Calculated elastic constant C11, elastic constant C12 and mean nearest-neighbour distance of crystals that contain niobium

Calculations with PET-OMat-S, run in UPET, supplied the elastic constant C11, elastic constant C12 and mean nearest-neighbour distance of the 12 crystals that contain niobium collected in the table below.

| crystal | C11 (GPa) | C12 (GPa) | mean nearest-neighbour distance (Å) |
|---|---|---|---|
| ScNbGe4 (I422) | 123 | 66 | 2.761 |
| TaNb (R-3m) | 150 | 209 | 2.859 |
| Nb5P6 (P6_3/mcm) | 172 | 79 | 2.520 |
| Nb3AlCu2 (P4/mmm) | 226 | 119 | 2.780 |
| ZrNbSiC (R3m) | 234 | 105 | 2.366 |
| Nb4W3 (R-3m) | 262 | 185 | 2.754 |
| TaNbRu2 (P4mm) | 323 | 142 | 2.711 |
| TiNbAl2Ru4 (R-3m) | 342 | 148 | 2.638 |
| HfNb6N7 (R-3m) | 386 | 191 | 2.219 |
| ZrHfNbN3 (P3m1) | 402 | 157 | 2.241 |
| ZrHfNbN3 (I4mm) | 447 | 243 | 2.214 |
| Nb2VCN2 (I4/mmm) | 484 | 271 | 2.114 |

Of all the crystals listed, TaNb has the largest mean nearest-neighbour distance, namely 2.859 Å, and Nb2VCN2 the smallest, namely 2.114 Å. In most cases, the crystals with the larger mean nearest-neighbour distance turn out to be the ones with the lower elastic constant C11. The comparison between Nb4W3 and Nb5P6 breaks the pattern. The mean nearest-neighbour distance is 2.754 Å for Nb4W3 and 2.520 Å for Nb5P6, but the elastic constant C11 of Nb4W3, 262 GPa, is higher than the 172 GPa found for Nb5P6.